A table of volume per atom and density for crystals of space group P3m1

For this table we took 9 crystals of space group P3m1 and ran SevenNet-l3i5 calculations in SevenNet to get their volume per atom and density. The mean atomic mass was simply worked out from each formula and was not part of the calculated results.

```
crystal     volume per atom (Å³)  density (g/cm³)  mean atomic mass (u)
Al2GaN3                    10.99              4.2                 27.62
Y2Sc3BN6                   11.61              4.9                 33.96
Co2Cu2PtIr                 12.78             13.7                105.38
Si3GeSnC3                  14.27              4.5                 38.95
TiAl2Ni                    14.89              4.5                 40.13
B3BiAs2                    16.08              6.7                 65.21
MnZnS2                     21.27              3.6                 46.11
Mg5Hg3SeS7                 25.05              4.3                 64.17
In3Sb2As                   34.28              5.4                110.48
```

We saw volume per atom follow mean atomic mass in the main, so that a higher mean atomic mass usually went with a larger volume per atom. One exception was Co2Cu2PtIr against MnZnS2. Co2Cu2PtIr had the higher mean atomic mass (105.38 u against 46.11 u), yet its volume per atom was smaller, 12.78 Å³ against 21.27 Å³. In3Sb2As stood out with the largest volume per atom of the set, 34.28 Å³, and Al2GaN3 with the smallest volume per atom, 10.99 Å³.

We should keep in mind that calculations of this kind do not settle whether all of these crystals can be made. Some are known only on paper.